## Calculated transverse speed of sound, longitudinal speed of sound, elastic constant C12 and Young's modulus of crystals of two elements

This table holds the transverse speed of sound, longitudinal speed of sound, elastic constant C12 and Young's modulus for 10 crystals of two elements. None of it is measured: the numbers were computed with PBE+D3(BJ), using the unnamed plane-wave code.

```
crystal,transverse speed of sound (km/s),longitudinal speed of sound (km/s),C12 (GPa),Young's modulus (GPa)
PtPb2 (P-3m1),1.024,2.30,35,37.7
HgSe (zinc blende),1.257,2.87,44,34.5
TeSe3 (P3_121),1.677,2.96,12,40.6
CdSe (rock salt),2.103,3.96,41,81.1
Ge3As4 (P-43m),2.419,4.23,37,78.8
Si3As4 (P-43m),3.146,5.30,44,105.0
ZnO (zinc blende),2.617,5.78,124,105.4
AgRu3 (Cu3Au type),3.161,5.85,189,308.8
RuSe2 (Pa-3),3.495,5.91,62,247.2
PdRu3 (Cu3Au type),3.746,6.53,208,436.1
```

The Young's modulus ranges from 34.5 GPa for HgSe up to 436.1 GPa for PdRu3. Where the Young's modulus is higher, the longitudinal speed of sound is usually higher too. An exception to watch for is PtPb2. Its Young's modulus of 37.7 GPa is above the 34.5 GPa of HgSe, and still its longitudinal speed of sound (2.30 km/s) is lower than that of HgSe (2.87 km/s). The mean Young's modulus is 330.7 GPa among the 3 crystals that contain ruthenium and 69.0 GPa among the rest.